We calculated the distance to the site's neighbours and change in volume per atom for 10 point defects in crystals that contain tellurium with LDA in GPAW. The results are given in the table.

```
crystal    crystal structure                                         defect  mean distance to neighbours (Å)  change in volume (%)
Cd4Te2SeS               Pmm2                                         25% Ag                           2.6070                −3.657
Ti2TeSe2S              P-3m1                                          25% P                           2.3722                −2.965
ZrHfTeS3                P3m1                                       16.7% As                           2.7135                −1.903
Pb3TeSeS                P3m1                     Au-doped, cell of 24 atoms                           2.8536                −1.655
Cd2TeSe                 P3m1                     As-doped, cell of 36 atoms                           2.5360                −1.391
W2TeSe3                 P3m1                                       16.7% Cl                           2.5553                −0.841
PdTeSe                  P3m1                     Cl-doped, cell of 27 atoms                           2.5905                 0.463
Cd3Te2Se               I-4m2                                         20% Cl                           2.7562                 0.878
GaCuTeSe          I2_12_12_1                     Sb-doped, cell of 32 atoms                           2.5156                 1.093
ZrTe2              CdI2 type  25% I, +1% biaxial strain in the (0001) plane                           2.9376                 2.335
```

In this set, the distance to the site's neighbours ranged from 2.3722 Å for Ti2TeSe2S with 25% P to 2.9376 Å for ZrTe2 with 25% I. Knowing the distance to the site's neighbours of a crystal in this set did not tell us much about its change in volume per atom. The crystals As-doped Cd2TeSe and Sb-doped GaCuTeSe had nearly the same distance to the site's neighbours, 2.5360 Å and 2.5156 Å, but clearly different changes in volume per atom, −1.391 % and 1.093 %.